### Computed elastic constant C11, elastic constant C33, longitudinal speed of sound and formation energy across crystals of three elements

This table gathers calculated values of elastic constant C11, elastic constant C33, longitudinal speed of sound and formation energy for 18 crystals of three elements. The calculations used PET-OMAD-S and were run in UPET 0.3.1.

| crystal | structure | C11 (GPa) | C33 (GPa) | longitudinal speed of sound (km/s) | formation energy (eV/atom) |
|---|---|---|---|---|---|
| TaNb2C3 | I4/mmm | 467.95 | 571 | 6.90 | -0.6530 |
| GeSn3C2 | I-4m2 | 145.33 | 138 | 4.90 | 0.6654 |
| CdZnS2 | R3m | 100.20 | 122 | 4.62 | -0.7013 |
| Al6P5N | P31m | 158.65 | 187 | 7.77 | -0.6466 |
| V2Ru3Ge2 | R3m | 354.90 | 346 | 6.06 | -0.3470 |
| ZrSiN2 | P4/mmm | 359.83 | 339 | 7.28 | -0.7687 |
| LiBe2Ge2 | P4/nmm | 115.09 | 187 | 5.56 | -0.0282 |
| ZnHgSe2 | P3m1 | 77.57 | 101 | 3.41 | -0.4068 |
| SrPdGe3 | I4mm | 103.77 | 101 | 4.05 | -0.6168 |
| BaLi4N2 | I4_1/amd | 112.69 | 108 | 5.12 | -0.4565 |
| ZnSnSe2 | P4/mmm | 93.63 | 121 | 3.89 | -0.3559 |
| Al3SbAs2 | I-4m2 | 108.96 | 88 | 5.14 | -0.3043 |
| VSiGe | I4mm | 239.79 | 332 | 7.04 | -0.3530 |
| YRu2Si2 | I4/mmm | 258.61 | 198 | 5.86 | -0.9367 |
| MgZnSe2 | R3m | 82.54 | 92 | 4.29 | -0.9250 |
| Be2TeSe | I-42d | 108.94 | 108 | 5.10 | -0.5578 |
| TiTaN2 | P-6m2 | 517.09 | 664 | 6.96 | -1.5355 |
| BeHgS2 | P4/mmm | 144.09 | 149 | 4.60 | -0.0673 |

Crystals with a higher elastic constant C11 tend to have a higher elastic constant C33 as well. An exception appears for Al3SbAs2 and ZnSnSe2, where Al3SbAs2 has the higher elastic constant C11 (108.96 GPa against 93.63 GPa) but a lower elastic constant C33 (88 GPa against 121 GPa). The mean elastic constant C11 comes to 88.48 GPa across the 4 crystals that contain zinc, and to 228.26 GPa across the others.